### Crystals of space group P2/m that contain selenium: volume per atom, lattice parameter b and density

For 11 crystals of space group P2/m that contain selenium we compute the volume per atom, lattice parameter b and density with PET-MAD-S 1.6, using UPET, and collect the results in the table below. The mean atomic mass does not come from the calculations. It follows directly from the formula.

```
crystal       volume per atom (Å³)   b (Å)  mean atomic mass (u)  density (g/cm³)
Pb4Te2SeS                     31.6  4.4741                149.38            7.857
Sn4Pb2Te3Se3                  30.8  4.4282                125.75            6.780
Sn4Te2SeS                     29.2  4.3609                105.13            5.985
MgInSe2I                      29.0  3.9306                 84.79            4.853
Ta2Se5                        28.4  4.9250                108.11            6.328
MgAlSe2I                      27.7  3.7099                 67.23            4.031
GaInTeSe                      25.6  4.1674                 97.78            6.351
Cd4Te2SeS                     24.8  4.1089                101.98            6.837
KSc2AgSe4                     24.2  3.9103                 69.10            4.735
Ta2NbWSe8                     22.1  3.4535                105.87            7.938
Cd3SeS2                       21.1  3.9073                 80.05            6.300
```

- Among these crystals, Ta2Se5 has the largest lattice parameter b, 4.9250 Å, and Ta2NbWSe8 the smallest, 3.4535 Å.
- On the whole, the lattice parameter b grows with the volume per atom, although the trend admits exceptions.
- One exception concerns Sn4Pb2Te3Se3 and Ta2Se5: Sn4Pb2Te3Se3 has the larger volume per atom, 30.8 Å³ compared with 28.4 Å³, but its lattice parameter b, 4.4282 Å, is smaller than the 4.9250 Å of Ta2Se5.